Table of band gap, ionisation energy and electron affinity for films with (001) faces that contain oxygen

The table lists the band gap, ionisation energy and electron affinity of 6 films with (001) faces that contain oxygen, all calculated with PBE+D3 in VASP. All calculations start from structures that had been relaxed with PBEsol.

```
crystal        crystal structure                     film  band gap (eV)  ionisation energy (eV)  electron affinity (eV)
Sr2Cd3O5(001)                  –  12 Å, Sr at the surface            0.7                    2.95                    2.27
Ba2PbO4(001)              I4/mmm                   19.9 Å            1.4                    4.02                    2.57
TeO2(001)               P4_32_12                    7.4 Å            3.5                    6.17                    2.71
Al2O3(001)                  C2/m                   21.9 Å            2.8                    6.57                    3.72
Mg2Cd3O5(001)                  –  12 Å, Mg at the surface            0.6                    4.91                    4.32
SiO2(001)               P4_12_12                    8.8 Å            3.7                    8.07                    4.40
```

Crystals with a higher ionisation energy mostly have a larger band gap as well. The tendency does not hold for Al2O3(001) and TeO2(001). The ionisation energy of Al2O3(001) is higher (6.57 eV against 6.17 eV), but its band gap is smaller (2.8 eV against 3.5 eV).